**Crystals of three elements and their volume per atom, minimum optical phonon frequency, maximum zone-centre phonon frequency without LO shift and formation energy**

We calculated the volume per atom, minimum optical phonon frequency, maximum zone-centre phonon frequency without LO shift and formation energy of 14 crystals of three elements with r2SCAN, using the unnamed code, and collected the results in the table.

| crystal | structure | volume per atom (Å³) | min. optical phonon at Γ (cm⁻¹) | max. phonon at Γ, no LO shift (cm⁻¹) | formation energy (eV/atom) |
|---|---|---|---|---|---|
| InCuSe2 | I-42d | 24.567 | 57.58 | 210.5 | -0.56 |
| Ti2VPt | Heusler | 15.193 | 183.15 | 248.7 | -0.60 |
| Ga5Sb3As2 | Imm2 | 26.293 | 53.77 | 252.8 | -0.30 |
| SrMgSi | P-6m2 | 27.974 | 102.13 | 340.3 | -0.32 |
| AlCuIr2 | P3m1 | 13.598 | 87.50 | 346.1 | -0.15 |
| PdPtSi2 | P2_1/m | 14.931 | 56.83 | 395.8 | -0.62 |
| SiSnP2 | I-42d | 21.707 | 60.27 | 482.3 | 0.06 |
| TiBiO3 | cubic perovskite | 12.219 | -100.69 | 527.2 | -2.12 |
| Si5Sn2C | Cmm2 | 20.400 | 86.16 | 555.8 | 0.35 |
| Y3In2N5 | R-3m | 13.795 | 71.04 | 584.5 | -1.16 |
| Nb4GeC3 | P-43m | 16.290 | 118.96 | 620.8 | 0.03 |
| Hf2Nb2C3 | I4/mmm | 13.367 | 154.73 | 701.7 | -0.77 |
| CaMoO4 | I4_1/a | 12.953 | 113.33 | 894.8 | -2.76 |
| Si3CO8 | C2 | 11.526 | 84.08 | 1197.0 | -2.46 |

Compare the volume per atom and formation energy columns: a larger volume per atom tends to go with a higher formation energy. Not every pair follows this. For SrMgSi and Si5Sn2C the volume per atom is 27.974 Å³ and 20.400 Å³, and the formation energy is -0.32 eV/atom and 0.35 eV/atom, so SrMgSi has the larger volume per atom but the lower formation energy.

Mean volume per atom: 12.233 Å³ for the 3 crystals that contain oxygen, 18.920 Å³ for all others. SrMgSi has the largest volume per atom, 27.974 Å³, and Si3CO8 the smallest, 11.526 Å³. Negative entries here are imaginary frequencies written as negative numbers. Each one shows that the structure is not stable in this form.